The table brings together 11 hydrogen interstitials in crystals that contain carbon and their defect formation energy and maximum shift of a host atom, every figure the result of a calculation with PET-OMat-S, run in UPET.

```
crystal	crystal structure	defect	defect formation energy (eV)	max. shift of a host atom (Å)
Hf8C5	R-3m	H interstitial, cell of 27 atoms	-0.709	0.019
Si6Ge3C	Cm	H interstitial, cell of 31 atoms	-0.250	0.613
TaNbCN	Pmm2	H interstitial, cell of 33 atoms	0.334	0.057
Ga13C2	R-3m	H interstitial, cell of 31 atoms	0.398	1.429
GePbC2	P-4m2	H interstitial, cell of 33 atoms	0.713	0.218
Si3GeSnC3	R3m	H interstitial, cell of 33 atoms	0.842	0.375
MoC	WC type	H interstitial, cell of 37 atoms	0.971	0.053
SiGe2C3	Cm	H interstitial, cell of 37 atoms	1.628	0.094
TaNb2C3	P2/m	H interstitial, cell of 25 atoms	1.699	0.158
HfTa4C5	C2/m	H interstitial, cell of 31 atoms	1.784	0.115
SiC	P6_3mc	H interstitial, cell of 33 atoms	2.676	0.033
```

As far as this table goes, the maximum shift of a host atom and the defect formation energy seem to be unrelated. Of all the crystals here, the H interstitial in SiC has the highest defect formation energy, at 2.676 eV, and the H interstitial in Hf8C5 the lowest defect formation energy, at -0.709 eV. These energies are for neutral defects, with atoms exchanged against the pure elements.